**Maximum shift of a host atom, outward shift of the neighbours and defect formation energy of point defects in crystals that contain phosphorus**

The table lists maximum shift of a host atom, outward shift of the neighbours and defect formation energy for 12 point defects in crystals that contain phosphorus. All values were calculated with PBEsol in VASP 6.6.1.

| crystal | crystal structure | defect | max. shift of a host atom (Å) | mean outward shift of neighbours (Å) | defect formation energy (eV) |
|---|---|---|---|---|---|
| AlGa2As2P | P3m1 | Ga-on-As antisite (next to 4 Ga), cell of 24 atoms | 0.059 | 0.02 | 1.7 |
| In2AsP | I-42d | P-on-As antisite, cell of 32 atoms | 0.061 | −0.06 | 0.0 |
| MoP | P6_3/mmc | Mo vacancy (site 2 of 2), cell of 31 atoms | 0.077 | −0.08 | 1.7 |
| BaGaCuP2 | I-4m2 | Ga-on-Cu antisite, cell of 25 atoms | 0.149 | −0.03 | 0.8 |
| SrPd2AsP | I4mm | As-on-P antisite, cell of 25 atoms | 0.175 | 0.15 | 0.2 |
| NiSi3P4 | Fmm2 | Si-on-Ni antisite, +0.75% biaxial strain in the (110) plane, cell of 32 atoms | 0.176 | 0.12 | 3.6 |
| In2SbP | R3m | P-on-Sb antisite, cell of 28 atoms | 0.201 | −0.20 | −0.4 |
| LaFe4P12 | Im-3 | P vacancy, cell of 33 atoms | 0.251 | 0.13 | 3.4 |
| In3SbPN | P3m1 | P-on-Sb antisite, cell of 24 atoms | 0.345 | −0.20 | −0.6 |
| AlGaPN | Pmm2 | P-on-N antisite, cell of 32 atoms | 0.387 | 0.33 | 0.5 |
| Al2GaP3 | P3m1 | P vacancy (next to 3 Al and 1 Ga), cell of 23 atoms | 0.473 | −0.17 | 3.8 |
| Al2Ga3As3P2 | R3m | As vacancy (next to 4 Ga), cell of 29 atoms | 0.541 | −0.31 | 3.1 |

At 3.8 eV, the defect formation energy of the P vacancy in Al2GaP3 is the highest in the table. The lowest is that of the P-on-Sb antisite in In3SbPN, at −0.6 eV. Knowing the defect formation energy of a crystal here says little about its maximum shift of a host atom.

Only neutral defects are treated, and their energies refer to atoms exchanged with the pure elements.